Results for crystals of space group P-3m1: mean nearest-neighbour distance, formation energy and density

Values of mean nearest-neighbour distance, formation energy and density for 14 crystals of space group P-3m1 are given below. They were calculated with Quantum ESPRESSO 7.5 at the PBE level. PBE usually gives volumes slightly larger than measured, and so densities slightly too low.

```
crystal,mean nearest-neighbour distance (Å),formation energy (eV/atom),density (g/cm³)
SrMg2Si2,2.82,-0.0704,2.443
BaCd2As2,2.89,-0.6586,6.001
SnP,2.44,-0.0124,4.747
BaCd2Sb2,3.05,-0.5564,6.016
MnFeTe2,2.68,0.0000,7.582
Li2MgAg3,2.77,-0.2328,5.914
Ga3Ni2,2.45,-0.4001,7.683
In3Pd2,2.79,-0.4651,8.907
LaAl2Ge2,2.69,-0.4753,4.927
Na2PtSi2,2.55,0.0641,3.337
Al6Co3AgPt2,2.57,-0.5390,8.593
Ni2Pt3,2.50,0.1523,15.687
K3I2Br,3.47,-1.6747,2.914
SrCaCu2Sb2,2.85,-0.6929,5.530
```

- The largest mean nearest-neighbour distance is found for K3I2Br, with 3.47 Å. The smallest is found for SnP, with 2.44 Å.
- A larger mean nearest-neighbour distance tends to go with a lower formation energy. This is a tendency, not a strict rule.
- An exception: SrMg2Si2 has a larger mean nearest-neighbour distance than Al6Co3AgPt2 (2.82 Å against 2.57 Å), yet its formation energy of -0.0704 eV/atom is higher than the -0.5390 eV/atom of Al6Co3AgPt2.